Data set: crystals that contain silver and their formation energy, volume per atom and shear modulus

The formation energy, volume per atom and shear modulus of 9 crystals that contain silver are given below. These values come from calculations with PET-OMat-S+D3(BJ) in UPET 0.3.1.

\begin{tabular}{lrrrr}
\hline
crystal & structure & formation energy (eV/atom) & volume per atom (Å³) & shear modulus (GPa) \\
\hline
ScAgCl4 & P2/m & -1.78 & 24.621 & 6 \\
AlAgCl4 & C2/m & -1.37 & 22.447 & 8 \\
ScAgI4 & P2/m & -1.17 & 33.823 & 9 \\
KAgBr2 & P4/mmm & -1.16 & 28.664 & 10 \\
RbIn2AgBr8 & P-1 & -1.13 & 30.940 & 9 \\
InAgCl4 & C2/m & -1.13 & 25.121 & 8 \\
YAgTeSe & R3m & -1.02 & 25.512 & 20 \\
Ca3Ag3As2P & P-62c & -0.81 & 20.197 & 43 \\
Al3GaAg4Te4Se4 & C2 & -0.37 & 27.138 & 13 \\
\hline
\end{tabular}

Of all the crystals, Ca3Ag3As2P has the highest shear modulus, with 43 GPa. At the other end stands ScAgCl4, with 6 GPa. Next we compare the shear modulus with the formation energy. Crystals with a higher shear modulus mostly have a higher formation energy as well. An exception to the trend: ScAgI4 has a higher shear modulus than InAgCl4 (9 GPa against 8 GPa), but a lower formation energy (-1.17 eV/atom against -1.13 eV/atom).